Computed maximum gap near the Fermi level and maximum atomic spin moment of point defects in crystals that contain oxygen

We calculated the maximum gap near the Fermi level and maximum atomic spin moment of 16 point defects in crystals that contain oxygen with HSE06. The runs were done in the unnamed plane-wave code. The table below collects the results. All structures had been relaxed with PBEsol before these calculations.

```
crystal     crystal structure                                      defect  max. gap near the Fermi level (eV)  max. spin moment of an atom (μB)
SiO2                   C222_1                  Ga-doped, cell of 36 atoms                               6.477                              0.25
CsLiMoO4                F-43m                  Mg-doped, cell of 28 atoms                               5.577                              0.11
HfSiO4                   P2_1                  Al-doped, cell of 24 atoms                               5.374                              0.25
MgZnO2                   R-3m                Zn vacancy, cell of 51 atoms                               4.352                              0.15
Ba2LaNbO6                C2/m                  Sr-doped, cell of 40 atoms                               4.320                              0.09
LaAlO3                   R-3c                  Zr-doped, cell of 40 atoms                               3.566                              0.39
HfTiO4                   P2_1                                    12.5% Nb                               3.556                              0.56
Lu2NbVO8                  I-4                  Ti-doped, cell of 24 atoms                               2.898                              0.38
LaN3O6                    R3m                                     16.7% C                               2.872                              0.18
La5YO9                     Cm                   N-doped, cell of 30 atoms                               2.462                              0.70
Bi2SO2                 I4/mmm                Bi vacancy, cell of 24 atoms                               1.620                              0.51
CoAgO2               P6_3/mmc                Co vacancy, cell of 31 atoms                               1.513                              0.77
ZnCr2Se2O2                 Cm  Se vacancy (site 1 of 3), cell of 27 atoms                               1.282                              3.06
BiFeO3                    R3c                  Cl-doped, cell of 30 atoms                               0.986                              4.05
ZnAg2O4              I4_1/amd           Cu interstitial, cell of 29 atoms                               0.962                              0.70
V2Mn2O7                  C2/m                  Ru-doped, cell of 33 atoms                               0.421                              3.96
```

Ga-doped SiO2 has the largest maximum gap near the Fermi level in the table, at 6.477 eV. Ru-doped V2Mn2O7 has the smallest, at 0.421 eV. In most cases, the crystals with a larger maximum atomic spin moment have a smaller maximum gap near the Fermi level. Compare Ga-doped SiO2 with Sr-doped Ba2LaNbO6. The maximum atomic spin moment is larger for Ga-doped SiO2 (0.25 μB against 0.09 μB). The maximum gap near the Fermi level is larger for Ga-doped SiO2 (6.477 eV against 4.320 eV).